## Mean nearest-neighbour distance and surface energy across films with (111) faces

Here 18 films with (111) faces appear with their mean nearest-neighbour distance and surface energy, each computed with PET-MAD-S 1.6 using UPET 0.3.1.

| crystal | crystal structure | film | mean nearest-neighbour distance (Å) | surface energy (J/m²) |
|---|---|---|---|---|
| Ag2O(111) | Pn-3m | 8.2 Å | 2.059 | 0.7 |
| CoSi2(111) | fluorite | 18.4 Å | 2.291 | 1.5 |
| CdF2(111) | fluorite | 9.5 Å | 2.326 | 0.5 |
| CaF2(111) | fluorite | 12.7 Å | 2.341 | 0.5 |
| Fe(111) | fcc | 5.9 Å | 2.353 | 3.0 |
| Al2Ru(111) | antifluorite | 13.3 Å | 2.452 | 1.2 |
| Ga2Au(111) | antifluorite | 14.0 Å | 2.615 | 0.8 |
| Rh(111) | fcc | 6.6 Å | 2.632 | 2.3 |
| BaF2(111) | fluorite | 18.0 Å | 2.658 | 0.4 |
| TiZn3(111) | Cu3Au type | 6.7 Å | 2.685 | 1.6 |
| Ta(111) | bcc | 16.3 Å | 2.763 | 3.0 |
| LiCd(111) | Fd-3m | 7.8 Å | 2.765 | 0.7 |
| Pd3Sn(111) | Cu3Au type | 4.7 Å | 2.768 | 1.3 |
| InPt3(111) | Cu3Au type | 4.6 Å | 2.773 | 1.5 |
| ZnAg3(111) | Cu3Au type | 4.6 Å | 2.796 | 0.8 |
| ZnAl3(111) | Cu3Au type | 13.9 Å | 2.803 | 0.9 |
| Al(111) | fcc | 14.0 Å | 2.824 | 1.0 |
| Sc(111) | fcc | 5.4 Å | 3.049 | 1.3 |

Sc(111) has the largest mean nearest-neighbour distance in the table, 3.049 Å, and Ag2O(111) the smallest, 2.059 Å. Knowing the surface energy tells us little about the mean nearest-neighbour distance here.